Crystals that contain hafnium: formation energy, minimum direct gap and effective electron mass

For 8 crystals that contain hafnium, the formation energy, minimum direct gap and effective electron mass were calculated with PBE using VASP 6.6.1, and the results are given below.

| crystal | structure | formation energy (eV/atom) | minimum direct gap (eV) | electron mass (mₑ) |
|---|---|---|---|---|
| Lu2HfSiO7 | Cm | −3.3289 | 4.51 | 0.446 |
| Mg2HfGeO6 | Cc | −2.5397 | 3.19 | 0.414 |
| ZrHfTiGeO8 | I-4 | −2.9273 | 3.43 | 2.362 |
| ZrHfO4 | Pban | −3.4678 | 4.35 | 0.879 |
| HfSn3O8 | P2/m | −2.1175 | 1.34 | 0.239 |
| HfZn2SnO6 | R3 | −2.0803 | 2.52 | 0.282 |
| Hf2Si3C5 | P3m1 | −0.1263 | 1.17 | 0.600 |
| BaSr2Hf3O9 | Cmmm | −3.3769 | 3.93 | 0.482 |

At the upper end of the range of formation energy lies Hf2Si3C5 with −0.1263 eV/atom. At the lower end lies ZrHfO4 with −3.4678 eV/atom. A tendency is seen for the minimum direct gap to be smaller where the formation energy is higher. An exception to this tendency is Lu2HfSiO7: its formation energy is higher than that of ZrHfO4 (−3.3289 eV/atom against −3.4678 eV/atom), yet its minimum direct gap is larger (4.51 eV against 4.35 eV).